## Data on density and effective hole mass for crystals that contain silver

Calculations with r2SCAN+rVV10 in VASP give the density and effective hole mass of 14 crystals that contain silver, collected in the table.

```
crystal             density (g/cm³)  hole mass (mₑ)
CsKAgSbCl6 (F-43m)             3.47           0.376
CaAg2S2 (P-3m1)                5.20           0.478
ScAgS2 (P-42_1m)               4.71           0.575
YScAg2S4 (Cmm2)                4.89           0.602
Ag2ClF (P4/mmm)                6.35           0.614
YAgS2 (P-42_1m)                5.02           0.651
ScAgI4 (P2/m)                  5.20           0.672
CsKLaAgCl6 (F-43m)             3.30           0.908
CsKScAgCl6 (F-43m)             3.26           0.914
LiAgCl2 (R-3m)                 4.12           1.028
ScAgBr4 (P2/m)                 4.61           1.048
AgBiP2Se6 (R-3)                5.51           1.490
AgCNO (Cm)                     4.57           1.567
TaAgO3 (R-3c)                  9.29           1.792
```

The effective hole mass and the density show no clear relation in this table. The largest effective hole mass belongs to TaAgO3 (1.792 mₑ), the smallest to CsKAgSbCl6 (0.376 mₑ). Averaged over the 4 crystals that contain sulfur, the effective hole mass is 0.577 mₑ. The remaining crystals average 1.041 mₑ.